# Results for crystals of space group Pm: mean nearest-neighbour distance, maximum zone-centre phonon frequency without LO shift and formation energy

This report covers 9 crystals of space group Pm. For each of them I calculated the mean nearest-neighbour distance, maximum zone-centre phonon frequency without LO shift and formation energy with PET-OMat-S in UPET 0.3.1, and the table gives the values.

| crystal | mean nearest-neighbour distance (Å) | max. phonon at Γ, no LO shift (cm⁻¹) | formation energy (eV/atom) |
|---|---|---|---|
| Ag3Au3Sn2 | 2.922 | 135.82 | −0.07 |
| In2Cu3PdSn2 | 2.694 | 193.30 | −0.04 |
| Hf3MoSi4 | 2.555 | 409.87 | −0.65 |
| MnAl5Co2CuPt | 2.509 | 379.13 | −0.52 |
| Ga8As3P5 | 2.402 | 352.24 | −0.37 |
| NiPdPt2Si4 | 2.388 | 412.49 | −0.57 |
| CoRuSiGe | 2.386 | 429.14 | −0.34 |
| HfTiN | 2.147 | 575.21 | −1.31 |
| ScAlGa2N4 | 1.945 | 686.48 | −0.99 |

As far as I can see, the mean nearest-neighbour distance tends to run against the maximum zone-centre phonon frequency without LO shift: where the maximum zone-centre phonon frequency without LO shift is higher, the mean nearest-neighbour distance is usually smaller. The trend does not hold for Hf3MoSi4 and Ga8As3P5. Although the maximum zone-centre phonon frequency without LO shift of Hf3MoSi4 is higher (409.87 cm⁻¹ compared with 352.24 cm⁻¹), its mean nearest-neighbour distance of 2.555 Å is larger than the 2.402 Å of Ga8As3P5.